The table holds 6 films that contain antimony with their mean nearest-neighbour distance and band gap, all calculated with PBE using VASP.

```
crystal	crystal structure	film	mean nearest-neighbour distance (Å)	band gap (eV)
MnPtSb(110)	half-Heusler	8.8 Å	2.625	0.000
In2SbN(110)	–	9 Å, N at the surface	2.407	0.000
Fe3Sb3Se4O8(110)	–	7 Å, Se at the surface	2.053	0.000
TiGaSb(100)	Fdd2	6.7 Å	2.702	0.000
InSb(10-10)	wurtzite	8.1 Å	2.834	0.703
AlSb(110)	zinc blende	10.9 Å	2.683	0.572
```

- Of all rows, InSb(10-10) shows the largest mean nearest-neighbour distance, at 2.834 Å. The smallest mean nearest-neighbour distance belongs to Fe3Sb3Se4O8(110), at 2.053 Å.
- Where the band gap is larger, the mean nearest-neighbour distance is usually larger too. The rule is not strict.
- Compare AlSb(110) and TiGaSb(100). The band gap of AlSb(110) is larger (0.572 eV against 0.000 eV), and still its mean nearest-neighbour distance is smaller (2.683 Å against 2.702 Å).